Table of films that contain magnesium with mean nearest-neighbour distance and work function

Below are 6 films that contain magnesium. Their mean nearest-neighbour distance and work function were calculated with LDA. The program was the unnamed code.

| crystal | crystal structure | film | mean nearest-neighbour distance (Å) | work function (eV) |
|---|---|---|---|---|
| Mg2ZnAl3(11-20) | – | 9 Å, Zn at the surface | 2.71 | 4.480 |
| MgAl(11-20) | – | 9 Å, Mg at the surface | 2.84 | 3.743 |
| Mg2Al3In(11-20) | – | 9 Å, In at the surface | 2.83 | 4.305 |
| Mg2Al3Pb(11-20) | – | 9 Å, Pb at the surface | 2.81 | 4.127 |
| BaMg2(10-10) | P6_3/mmc | 5.6 Å | 3.22 | 2.682 |
| Mg3Mn3Ir2(0001) | – | 8 Å, Mg at the surface | 2.41 | 4.317 |

As a rule, a larger work function goes with a smaller mean nearest-neighbour distance in this table. The tendency does not hold for Mg2ZnAl3(11-20) and Mg3Mn3Ir2(0001). The work function of Mg2ZnAl3(11-20) is 4.480 eV, that of Mg3Mn3Ir2(0001) is 4.317 eV. The mean nearest-neighbour distance of Mg2ZnAl3(11-20) is 2.71 Å, that of Mg3Mn3Ir2(0001) is 2.41 Å, so it is larger for Mg2ZnAl3(11-20). The largest work function in the table belongs to Mg2ZnAl3(11-20), at 4.480 eV. The smallest belongs to BaMg2(10-10), at 2.682 eV.